## Crystals of space group R32: heat capacity at 300 K and lattice parameter a

I ran 7 crystals of space group R32 through VASP at the PBEsol level. The table gives their heat capacity at 300 K and lattice parameter a.

| crystal | isobaric heat capacity at 300 K (J/(K·mol of atoms)) | a (Å) |
|---|---|---|
| TaV2N3 | 17 | 4.8494 |
| TaW2N3 | 20 | 4.9823 |
| TaNb2N3 | 18 | 5.0770 |
| Mo3PC2 | 19 | 5.2330 |
| Mo3P2C | 21 | 5.4054 |
| Ni3S2 | 23 | 5.6383 |
| Ni3Se2 | 24 | 5.9436 |

Crystals with a higher heat capacity at 300 K mostly have a larger lattice parameter a as well. It's a tendency, not a rule. The trend breaks for TaW2N3 and TaNb2N3. Their heat capacities at 300 K are 20 J/(K·mol of atoms) and 18 J/(K·mol of atoms), their lattice parameters a 4.9823 Å and 5.0770 Å. So TaW2N3 has the higher heat capacity at 300 K but a smaller lattice parameter a.